## Crystals of space group P3m1 that contain sulfur: minimum optical phonon frequency, maximum zone-centre phonon frequency without LO shift and elastic constant C13

For 18 crystals of space group P3m1 that contain sulfur, the minimum optical phonon frequency, maximum zone-centre phonon frequency without LO shift and elastic constant C13 were calculated with PET-MAD-S 1.6 using UPET 0.3.1, and the results are collected in the table below. Of the quantities tabulated, only the mean atomic mass is obtained from the formula rather than calculated.

```
crystal,min. optical phonon at Γ (cm⁻¹),"max. phonon at Γ, no LO shift (cm⁻¹)",mean atomic mass (u),C13 (GPa)
Cd5Hg3SeS7,15,294.59,92,42.04
Zn5Hg3SeS7,17,331.45,77,44.02
Mg5Hg3SeS7,18,390.21,64,39.02
Zn3HgTe2S2,19,316.71,90,32.67
Cd2HgSeS2,19,285.92,95,39.29
Cd4Te2SeS,25,265.26,102,30.76
MgZn5Te5S,25,316.40,85,26.76
InAuS2,25,308.13,94,15.53
MgCu5Se3S3,28,379.17,56,58.00
SnPb2TeS2,29,216.54,121,38.99
Mg6TeSe3S2,31,390.95,48,33.38
Mg2Zn4Se3S3,33,388.61,54,36.03
Mg4TeSe2S,39,371.94,52,31.96
Mg3Zn3SeS5,41,411.52,42,39.30
HgPb2SeS2,42,223.03,126,43.79
Zn2BeSeS2,61,604.49,47,40.89
LiInS2,62,409.79,46,19.49
In2CS,72,549.73,68,34.01
```

In terms of elastic constant C13, MgCu5Se3S3 (58.00 GPa) and InAuS2 (15.53 GPa) mark the two ends of the range. Within this set, knowing the minimum optical phonon frequency of a crystal says little about its elastic constant C13. Comparing Zn2BeSeS2 with LiInS2 shows that similar minimum optical phonon frequencies (61 cm⁻¹, 62 cm⁻¹) can coexist with quite different elastic constants C13 (40.89 GPa, 19.49 GPa). Splitting the table, the 3 entries that contain indium average 23.01 GPa in elastic constant C13, compared with 38.46 GPa for the others.